A comparison of crystals of space group P6_3/mmc by band gap on the k-point mesh and maximum atomic spin moment

My calculations with r2SCAN in VASP gave the band gap on the k-point mesh and maximum atomic spin moment of the 9 crystals of space group P6_3/mmc shown in the table. The atomic positions and cell shapes come from a relaxation that I had done before with PBE+U. A gap below 0.1 eV counts as zero.

\begin{tabular}{lrr}
\hline
crystal & gap on the k-point mesh (eV) & max. spin moment of an atom (μB) \\
\hline
Mn5InO7 & 0.00 & 4.5 \\
Ba3MnIr2O9 & 0.00 & 4.3 \\
CsFeF3 & 0.00 & 3.7 \\
Zn4CrGaO7 & 1.46 & 3.0 \\
Zn4CrAlO7 & 1.92 & 3.0 \\
Zn4CrInO7 & 0.00 & 2.9 \\
Cs2KCr2F9 & 3.27 & 2.8 \\
Cs3ZnNi2F9 & 3.07 & 1.8 \\
Cs2KNi3F9 & 3.13 & 1.7 \\
\hline
\end{tabular}

When I compared the maximum atomic spin moment with the band gap on the k-point mesh, a larger maximum atomic spin moment was most of the time linked to a smaller band gap on the k-point mesh. I noticed at least one case that does not fit. With 3.0 μB, the maximum atomic spin moment of Zn4CrGaO7 is larger than the 2.9 μB of Zn4CrInO7, but the band gap on the k-point mesh of Zn4CrGaO7 is larger, at 1.46 eV against 0.00 eV. The mean band gap on the k-point mesh is 0.68 eV among the 5 crystals that contain oxygen and 2.37 eV among those that do not.